Crystals of space group Cmc2_1 that contain nitrogen: calculated Young's modulus and Debye temperature

The following table summarizes calculated Young's modulus and Debye temperature for 7 crystals of space group Cmc2_1 that contain nitrogen. The calculations employed PET-OMat-S as implemented in UPET. The mean atomic mass requires no calculation and is obtained from the chemical formula.

```
crystal   mean atomic mass (u)  Young's modulus (GPa)  elastic Debye temperature (K)
B3P2N                    18.06                 428.26                         1191.0
Al3PN2                   23.32                 228.06                          784.3
Al3P2N                   26.15                 148.84                          615.1
Al2InN3                  35.13                 250.43                          657.1
CrMo2N3                  47.65                 441.98                          720.2
TaNbN2                   75.47                 543.14                          653.6
ScZr2HfN                 83.98                 145.12                          346.9
```

A higher mean atomic mass is, for the most part, accompanied by a lower Debye temperature. A counterexample is given by CrMo2N3 and Al3P2N. With a mean atomic mass of 47.65 u, CrMo2N3 exceeds Al3P2N (26.15 u) in this respect, but its Debye temperature, 720.2 K, is higher than the 615.1 K found for Al3P2N.

Of all entries, B3P2N shows the highest Debye temperature, 1191.0 K, whereas the Debye temperature of ScZr2HfN, 346.9 K, is the lowest. For the 3 entries that contain phosphorus, the mean Debye temperature amounts to 863.5 K, as against 594.5 K for the rest.